**Computed density of states near the Fermi level and surface energy of films with (010) faces that contain tungsten**

This log entry collects the density of states near the Fermi level and surface energy of 11 films with (010) faces that contain tungsten, calculated at the PBE level in FLEUR MaX-R8.1.

```
crystal       crystal structure    film  DOS within 0.2 eV of the Fermi level (states/eV per atom)  surface energy (J/m²)
TiW5(010)                  Cmmm  20.2 Å                                                       0.59                   3.15
WMo(010)                   Cmmm  13.5 Å                                                       0.68                   3.01
TaWMo(010)                 Cmmm  20.3 Å                                                       0.58                   2.98
NbWMo(010)                 Fmm2  11.4 Å                                                       0.83                   2.79
NbW(010)                   Cmme   6.9 Å                                                       0.99                   2.76
TaW(010)                   Cmmm   4.6 Å                                                       1.30                   2.74
W3MoSi8(010)               Immm  11.8 Å                                                       0.45                   2.45
TiW(010)                   Cmmm  13.7 Å                                                       1.49                   2.44
W2MoSi6(010)               Immm   7.9 Å                                                       0.54                   2.38
WMo3Si8(010)               Immm   3.9 Å                                                       1.15                   2.31
WSiGe(010)                 Cmmm  16.2 Å                                                       0.40                   1.72
```

For this set, surface energy shows no obvious dependence on density of states near the Fermi level. The highest density of states near the Fermi level in the table belongs to TiW(010) (1.49 states/eV per atom), the lowest density of states near the Fermi level to WSiGe(010) (0.40 states/eV per atom).